## Results for crystals of space group Cmm2: mean nearest-neighbour distance, Young's modulus and lattice parameter b

Below are 8 crystals of space group Cmm2. Their mean nearest-neighbour distance, Young's modulus and lattice parameter b come from Stillinger-Weber calculations run in LAMMPS.

```
crystal        mean nearest-neighbour distance (Å)  Young's modulus (GPa)  b (Å)
CdHg3Te2S2                                  2.6137                   49.5  8.583
ZnCd3Te2Se2                                 2.5962                   64.8  8.706
Zn3CdTe2Se2                                 2.5451                   74.6  8.439
Zn2Cd3Hg3Se8                                2.5370                   67.5  8.436
ZnCd3Te2S2                                  2.5313                   71.8  8.541
Zn3CdTe2S2                                  2.4779                   81.1  8.267
Zn3CdTeSe2S                                 2.4604                   85.5  8.231
Zn6Cd2Te2SeS5                               2.4415                   90.5  8.122
```

- On the whole, the Young's modulus falls as the mean nearest-neighbour distance rises: where the mean nearest-neighbour distance is larger, the Young's modulus tends to be lower.
- One case against the tendency: Zn3CdTe2Se2 has a mean nearest-neighbour distance of 2.5451 Å and Zn2Cd3Hg3Se8 one of 2.5370 Å, but the Young's modulus of Zn3CdTe2Se2 (74.6 GPa) is higher than that of Zn2Cd3Hg3Se8 (67.5 GPa).
- The mean nearest-neighbour distance is largest for CdHg3Te2S2 (2.6137 Å) and smallest for Zn6Cd2Te2SeS5 (2.4415 Å).